This table covers 16 crystals that contain boron. The columns give volume per atom and density, calculated with PBE using VASP.

| crystal | volume per atom (Å³) | density (g/cm³) |
|---|---|---|
| CaB (P-3m1) | 18.8 | 2.24 |
| SiB (WC type) | 10.7 | 3.01 |
| Zr7B (R-3) | 21.7 | 6.21 |
| Sc3B2Sb (P4/mmm) | 27.0 | 2.85 |
| Si3B4 (P-43m) | 16.2 | 1.86 |
| TmAuB3 (P6_3/mmc) | 12.1 | 10.91 |
| BAs (P3_121) | 13.9 | 5.14 |
| B5N (F-43m) | 6.5 | 2.91 |
| Zr4B (P6/mmm) | 31.7 | 3.94 |
| Al3BP2 (P6/mmm) | 18.1 | 2.36 |
| Ba3B2 (Immm) | 37.4 | 3.85 |
| AlB2As3 (I4/mmm) | 15.2 | 4.99 |
| Na3ZrB (Pm-3m) | 24.9 | 2.28 |
| Ga2BAs3 (I-4m2) | 20.2 | 5.14 |
| BaB2 (P6/mmm) | 15.6 | 5.64 |
| CsB (WC type) | 38.1 | 3.13 |

Knowing the density of a crystal here says little about its volume per atom. The density follows from mean atomic mass over volume per atom. For mass in u and volume in Å³, the factor 1.6605 converts the result to g/cm³. The volume per atom ranges from 6.5 Å³ for B5N to 38.1 Å³ for CsB.